## Table of density of states near the Fermi level and defect formation energy for silicon vacancies in crystals that contain germanium

Calculations with r2SCAN in VASP gave the density of states near the Fermi level and defect formation energy of 16 silicon vacancies in crystals that contain germanium. The table shows the results.

```
crystal       crystal structure                                                            defect  DOS within 0.4 eV of the Fermi level (states/eV per atom)  defect formation energy (eV)
Ti3WSi3Ge                    Pm   Si vacancy (next to 4 Ge, 2 Si, 4 Ti and 2 W), cell of 31 atoms                                                       0.63                          2.27
Ti8Si7Ge                   Pmmm                        Si vacancy (site 1 of 5), cell of 31 atoms                                                       0.61                          1.98
HfTiSi2Ge2                 F222                                      Si vacancy, cell of 35 atoms                                                       0.41                          1.91
Nb2Mo2Si5Ge3               Amm2  Si vacancy (next to 1 Ge, 3 Mo, 2 Nb and 4 Si), cell of 35 atoms                                                       0.38                          2.98
WMo3Si4Ge4                 P4mm        Si vacancy (next to 4 Ge, 5 Mo and 1 Si), cell of 23 atoms                                                       0.38                          2.46
W2MoSi5Ge                    Cm         Si vacancy (next to 1 Mo, 5 Si and 4 W), cell of 26 atoms                                                       0.35                          2.82
Pd5PtSi2Ge                   Pm              Si vacancy (next to 8 Pd and 1 Pt), cell of 26 atoms                                                       0.34                          2.70
Si4GePb                    P3m1                        Si vacancy (site 1 of 4), cell of 23 atoms                                                       0.23                          2.49
PdPt7Si7Ge                   Pm                        Si vacancy (site 4 of 5), cell of 31 atoms                                                       0.22                          0.74
Si4GeSnC4                  P3m1                        Si vacancy (site 3 of 4), cell of 29 atoms                                                       0.19                          4.05
Si5Ge5Pb2                  P3m1                        Si vacancy (site 5 of 5), cell of 35 atoms                                                       0.19                         -0.28
SiGe5Sn2                    R3m                                      Si vacancy, cell of 31 atoms                                                       0.18                          1.73
Si4Ge3Sn                   P3m1                       Si vacancy (next to 4 Si), cell of 31 atoms                                                       0.18                          2.79
Si4GeC2                     R3m                        Si vacancy (site 1 of 8), cell of 41 atoms                                                       0.15                         -0.34
PdPt5Si5Ge                 P4mm                        Si vacancy (site 3 of 5), cell of 47 atoms                                                       0.15                          0.40
Si5GeC4                      Cm                        Si vacancy (site 4 of 5), cell of 29 atoms                                                       0.09                          4.26
```

Knowing the density of states near the Fermi level of a crystal here says little about its defect formation energy. We can split the table in two. The 3 crystals that contain titanium average 0.55 states/eV per atom in density of states near the Fermi level. The others average 0.23 states/eV per atom.